Results for films that contain tungsten: work function and density of states near the Fermi level

For 16 films that contain tungsten, the following table gives the work function and density of states near the Fermi level as calculated with r2SCAN in VASP 6.6.1. The calculations start from crystal structures relaxed with PBE.

| crystal | crystal structure | film | work function (eV) | DOS within 0.2 eV of the Fermi level (states/eV per atom) |
|---|---|---|---|---|
| W3MoSi8(010) | Cmmm | 3.9 Å | 4.580 | 1.0 |
| WSi2(001) | I4/mmm | 3.9 Å | 4.588 | 1.0 |
| WMoN2(100) | Imm2 | 7.2 Å | 4.488 | 0.6 |
| TaWN2(11-20) | P-6m2 | 7.3 Å | 4.667 | 0.4 |
| Cu5W(10-10) | P6_322 | 3.9 Å | 4.125 | 0.5 |
| AlRuW(11-20) | P3m1 | 5.7 Å | 4.305 | 0.7 |
| V2WB3(001) | – | 9 Å, W at the surface | 4.288 | 0.5 |
| AgW2(11-20) | CdI2 type | 6.9 Å | 4.893 | 0.8 |
| HfWO4(010) | Cmmm | 3.5 Å | 4.782 | 0.5 |
| TiWO4(100) | I-4m2 | 3.9 Å | 4.095 | 0.5 |
| HfW(100) | Cmmm | 10.0 Å | 3.680 | 1.3 |
| W2MoSi6(001) | Immm | 9.7 Å | 4.975 | 0.5 |
| Hf3W3Se2O10(010) | – | 10 Å, Se at the surface | 4.135 | 0.6 |
| W3Mo2(100) | C2/m | 6.5 Å | 4.389 | 0.9 |
| Zr3Ru2WSi3(010) | Amm2 | 17.8 Å | 3.939 | 0.5 |
| NbWO4(100) | Cmmm | 14.1 Å | 4.765 | 0.5 |

We find no clear connection between the density of states near the Fermi level and the work function of these crystals. W2MoSi6(001) has the largest work function in the table, 4.975 eV, and HfW(100) has the smallest, 3.680 eV.